For 11 crystals of four elements, I calculated the formation energy, volume per atom and Young's modulus with SevenNet-l3i5 in SevenNet 0.13.0, and the results are in the table below. Only the mean atomic mass is not a result of the calculations, since it follows from the formula.

```
crystal        structure  formation energy (eV/atom)  volume per atom (Å³)  Young's modulus (GPa)  mean atomic mass (u)
Zr2TaSi9C12         P31m                      −0.114                11.809                 202.89                    32
YAlGa2N4           P-42m                      −0.824                13.174                 139.86                    39
LiMn4CuS8          F-43m                      −0.649                16.607                  64.20                    39
Zr4Nb2CN5             Pm                      −1.365                11.980                 302.42                    53
SrPbSb4O12         P-31m                      −1.679                15.168                 110.52                    54
K2TaBiO6           Fm-3m                      −1.871                14.072                 211.14                    56
ZnSiSbP       I2_12_12_1                      −0.111                23.209                  70.09                    62
Ba2GePbO6         P4/mmm                      −1.878                14.674                 179.89                    65
Al5InSb2As4         Pmm2                      −0.334                26.785                  64.04                    66
ZrTa2CN2              Cm                      −0.897                12.563                 255.45                    82
Mg7ZnCd2Te10          Pm                      −0.754                34.461                  31.89                    87
```

Broadly speaking, a crystal with a higher Young's modulus has a smaller volume per atom, but the pattern is not strict. Compare ZrTa2CN2 with Zr2TaSi9C12. The Young's modulus of ZrTa2CN2 is higher (255.45 GPa against 202.89 GPa), and still its volume per atom of 12.563 Å³ is larger than that of Zr2TaSi9C12, which is 11.809 Å³. For LiMn4CuS8 and Al5InSb2As4, a similar Young's modulus (64.20 GPa, 64.04 GPa) goes with a clearly different volume per atom (16.607 Å³, 26.785 Å³).